The table below lists the maximum atomic spin moments of 11 crystals that contain vanadium, as calculated with r2SCAN in VASP. The geometries were taken from an earlier relaxation with PBE+U. The column of mean atomic mass is given for reference and follows from the formula alone.

```
crystal	structure	max. spin moment of an atom (μB)	mean atomic mass (u)
NaVOF3	C2/m	1.1	24.49
V4CuO11	Cm	0.7	27.71
V9CrO15F5	Amm2	3.0	28.18
LiZrVO4	Imma	1.8	30.44
Sc2V3InO9	P6_3cm	1.8	33.44
Rb3VF8	P6_3mc	0.0	38.28
Sr2ScVO5	Ima2	1.8	39.01
BaSrV2O7	Immm	0.0	39.89
Cs2VTlF6	R-3m	1.9	63.51
V2Pb3O7	Ccce	1.0	69.62
VTlO2	P2_12_12_1	1.9	71.83
```

When the mean atomic mass is compared with the maximum atomic spin moment across the table, no systematic trend emerges.